### A comparison of band gap and minimum optical phonon frequency across crystals of space group P3m1

The following table lists 7 crystals of space group P3m1 together with their band gap and minimum optical phonon frequency, values that were obtained from r2SCAN calculations carried out in the unnamed plane-wave code.

<table>
<tr><th>crystal</th><th>band gap (eV)</th><th>min. optical phonon at Γ (cm⁻¹)</th></tr>
<tr><td>SiGe4Sn3</td><td>0.000</td><td>32</td></tr>
<tr><td>Cu2AgIr</td><td>0.000</td><td>51</td></tr>
<tr><td>HfNbSi</td><td>0.000</td><td>143</td></tr>
<tr><td>GaInB2N4</td><td>1.321</td><td>85</td></tr>
<tr><td>Zn3Cd3Se2S4</td><td>1.664</td><td>27</td></tr>
<tr><td>Al5InP6</td><td>1.704</td><td>50</td></tr>
<tr><td>Al5InN6</td><td>1.877</td><td>79</td></tr>
</table>

The mean band gap is 1.634 eV among the 3 crystals that contain indium and 0.416 eV among those that do not. In this table, the band gap and the minimum optical phonon frequency do not appear to be related in any clear way.